### Calculated values: c-axis product of resistivity and mean free path, mean nearest-neighbour distance and basal-plane Drude plasma energy of crystals of space group P4/mmm

This table covers 8 crystals of space group P4/mmm. Their c-axis product of resistivity and mean free path, mean nearest-neighbour distance and basal-plane Drude plasma energy were obtained from calculations with PBE in Quantum ESPRESSO.

| crystal | c-axis product of resistivity and mean free path (×10⁻¹⁶ Ω m²) | mean nearest-neighbour distance (Å) | basal-plane Drude plasma energy (eV) |
|---|---|---|---|
| MnGa | 8.43 | 2.65 | 4.97 |
| NiPt | 4.86 | 2.64 | 7.17 |
| ZrAl | 13.02 | 2.99 | 5.54 |
| TiTaCN | 7.04 | 2.18 | 7.54 |
| AgAu | 10.25 | 2.93 | 8.54 |
| HfTaC2 | 9.18 | 2.27 | 6.37 |
| NbMo | 9.18 | 2.78 | 7.51 |
| AlCu | 5.94 | 2.61 | 7.80 |

On the whole, the c-axis product of resistivity and mean free path increases with the mean nearest-neighbour distance, though the trend admits exceptions. NiPt has a larger mean nearest-neighbour distance than TiTaCN (2.64 Å against 2.18 Å), yet its c-axis product of resistivity and mean free path is smaller, at 4.86 ×10⁻¹⁶ Ω m² against 7.04 ×10⁻¹⁶ Ω m². MnGa and NiPt have nearly the same mean nearest-neighbour distance (2.65 Å and 2.64 Å) but clearly different values of the c-axis product of resistivity and mean free path, at 8.43 ×10⁻¹⁶ Ω m² and 4.86 ×10⁻¹⁶ Ω m².